# Point defects in crystals that contain nitrogen: maximum shift of a host atom and outward shift of the neighbours

The following table gathers the maximum shift of a host atom and outward shift of the neighbours of 7 point defects in crystals that contain nitrogen. All values come from calculations with PET-OMat-S, carried out in UPET.

| crystal | crystal structure | defect | max. shift of a host atom (Å) | mean outward shift of neighbours (Å) |
|---|---|---|---|---|
| Ge2SiN4 | R3m | N vacancy (site 3 of 4), cell of 27 atoms | 0.2 | -0.019 |
| Si5GeN8 | Pm | Ge-on-Si antisite (site 3 of 5), cell of 28 atoms | 0.1 | 0.075 |
| YSc2InN4 | I-4m2 | N vacancy (next to 2 In, 3 Sc and 1 Y), −0.75% biaxial strain in the (001) plane, cell of 39 atoms | 0.2 | 0.018 |
| BaC2S2N2 | C2/c | C vacancy, cell of 27 atoms | 1.2 | -0.079 |
| ZrNbN2 | P-6m2 | N vacancy, cell of 35 atoms | 0.1 | 0.016 |
| Al3AsPN | Imm2 | Al-on-P antisite, cell of 30 atoms | 0.3 | 0.186 |
| AlN | wurtzite | N vacancy, cell of 47 atoms | 0.0 | -0.004 |

In the table, the Al-on-P antisite in Al3AsPN has the largest outward shift of the neighbours and the C vacancy in BaC2S2N2 the smallest, with values of 0.186 Å and -0.079 Å respectively. Within this set of crystals, the outward shift of the neighbours and the maximum shift of a host atom vary without any clear connection between them.